## Table of basal-plane phonon-limited resistivity at 300 K, mean nearest-neighbour distance and electron–phonon coupling constant for crystals that contain aluminium

Calculations with r2SCAN in the unnamed plane-wave code give the basal-plane phonon-limited resistivity at 300 K, mean nearest-neighbour distance and electron–phonon coupling constant listed below for 6 crystals that contain aluminium.

| crystal | basal-plane phonon-limited resistivity at 300 K (μΩ cm) | mean nearest-neighbour distance (Å) | electron–phonon coupling λ |
|---|---|---|---|
| AlWMoC (P3m1) | 29.58 | 2.318 | 0.72 |
| AlRu5 (P-6m2) | 9.95 | 2.621 | 0.38 |
| Al5Pd (I4/mcm) | 25.62 | 2.601 | 0.29 |
| Al3NiCu2 (P4/mmm) | 6.76 | 2.513 | 0.26 |
| Sc3Al3Ga2Ni (P-62m) | 29.66 | 2.615 | 0.18 |
| AlGaCo2 (P4/mmm) | 4.62 | 2.453 | 0.08 |

Knowing the mean nearest-neighbour distance of a crystal in this table gives no clear indication of its basal-plane phonon-limited resistivity at 300 K. For AlRu5 and Sc3Al3Ga2Ni, the mean nearest-neighbour distance is nearly equal (2.621 Å and 2.615 Å), while the basal-plane phonon-limited resistivity at 300 K differs markedly (9.95 μΩ cm and 29.66 μΩ cm). The mean nearest-neighbour distance is largest for AlRu5, at 2.621 Å, and smallest for AlWMoC, at 2.318 Å.